The band gaps of 6 crystals of space group R-3m that contain silver follow. They were calculated with FLEUR, using WC. The atomic positions and cells were relaxed with r2SCAN before this step. The mass column needs no calculation. The formula fixes it.

```
crystal  mean atomic mass (u)  band gap (eV)
Ag                        108            0.0
RhAgO2                     61            0.0
CuAgSn                     97            0.0
AgGaS2                     60            0.8
AlAgO2                     42            1.4
ScAgO2                     46            2.1
```

- The band gap and the mean atomic mass tend to move in opposite directions. A larger band gap usually comes with a lower mean atomic mass.
- Compare ScAgO2 and AlAgO2. The band gap of ScAgO2 is larger: 2.1 eV against 1.4 eV. But its mean atomic mass is higher: 46 u against 42 u.
- Crystals that contain oxygen: 3 entries, mean band gap 1.2 eV. All others: mean band gap 0.3 eV.